## Calculated elastic constant C44, mean nearest-neighbour distance and elastic constant C13 of crystals that contain copper

The calculations used PET-OMat-S in UPET 0.3.1 and cover 10 crystals that contain copper. For each, the table gives the elastic constant C44, mean nearest-neighbour distance and elastic constant C13.

| crystal | structure | C44 (GPa) | mean nearest-neighbour distance (Å) | C13 (GPa) |
|---|---|---|---|---|
| La2CdCu | P4/mmm | 22.7 | 3.234 | 35.6 |
| Ca2MnCuO6 | P4/mmm | 57.9 | 2.059 | 84.3 |
| In2Cu3Ag | P3m1 | 22.5 | 2.652 | 14.8 |
| Co5Cu3 | P-6m2 | 57.8 | 2.475 | 91.2 |
| In2CuRh | P4/mmm | 45.9 | 2.811 | 102.0 |
| InFeCuMo | P4mm | 77.3 | 2.550 | 89.5 |
| Ni2CuSn | P-6m2 | 53.2 | 2.432 | 100.4 |
| Co7Cu | P4/mmm | 131.2 | 2.480 | 149.2 |
| TiAlNiCu | P4mm | 90.2 | 2.540 | 126.0 |
| Ni4CuAgSn2 | P4/mmm | 83.0 | 2.607 | 138.9 |

A higher elastic constant C13 generally goes with a higher elastic constant C44, although not in every case. In2CuRh and Ca2MnCuO6 run against this tendency. In2CuRh has the higher elastic constant C13 of the two (102.0 GPa against 84.3 GPa), yet its elastic constant C44 is lower (45.9 GPa against 57.9 GPa).

Ni2CuSn and InFeCuMo likewise run against the tendency. With 100.4 GPa, Ni2CuSn has a higher elastic constant C13 than InFeCuMo, which has 89.5 GPa. Nevertheless, the elastic constant C44 of Ni2CuSn is lower: 53.2 GPa versus 77.3 GPa. Separating the 3 crystals that contain nickel from the rest gives mean elastic constant C13 values of 121.8 GPa and 80.9 GPa, respectively.